**Formation energy, volume per atom, minimum optical phonon frequency and maximum zone-centre phonon frequency without LO shift computed for crystals that contain arsenic**

The table lists the formation energy, volume per atom, minimum optical phonon frequency and maximum zone-centre phonon frequency without LO shift of 9 crystals that contain arsenic, calculated with SevenNet-l3i5 in SevenNet 0.13.0.

```
crystal     structure  formation energy (eV/atom)  volume per atom (Å³)  min. optical phonon at Γ (cm⁻¹)  max. phonon at Γ, no LO shift (cm⁻¹)
Ba2As2O5       P2_1/c                     -2.0582                18.697                            39.42                                731.04
GeAsO3          Fm-3m                     -0.6476                11.762                          -279.76                                671.84
Sr2NbAsO6      P4/mmm                     -2.3458                13.617                          -235.54                                601.48
Ca2Sc2As2C      P-6m2                     -0.6541                23.053                            71.55                                496.06
Al3BSb3As         R3m                     -0.0129                25.666                            44.25                                449.53
MgGeAs2        Pna2_1                     -0.2802                25.629                            49.60                                270.20
BaMo2As2       I4/mmm                     -0.5524                23.150                            60.17                                229.08
CaYAsS         P4/mmm                     -1.8057                24.075                            94.27                                223.21
In5Sb4As          R3m                     -0.1283                35.220                            21.39                                189.71
```

Compared pair by pair, the crystal whose volume per atom is larger usually has the lower maximum zone-centre phonon frequency without LO shift. The tendency does not hold for Al3BSb3As and BaMo2As2. Although Al3BSb3As has a larger volume per atom (25.666 Å³ against 23.150 Å³), its maximum zone-centre phonon frequency without LO shift of 449.53 cm⁻¹ is higher than the 229.08 cm⁻¹ of BaMo2As2. With a volume per atom of 23.053 Å³ for Ca2Sc2As2C and 23.150 Å³ for BaMo2As2, the two are close, yet their maximum zone-centre phonon frequencies without LO shift differ: 496.06 cm⁻¹ against 229.08 cm⁻¹.

In this table, imaginary frequencies carry a negative sign. Any such value indicates that the structure is not stable in its present form. Keep in mind that such calculations do not show whether a crystal can be made. Some of the crystals listed exist only on paper.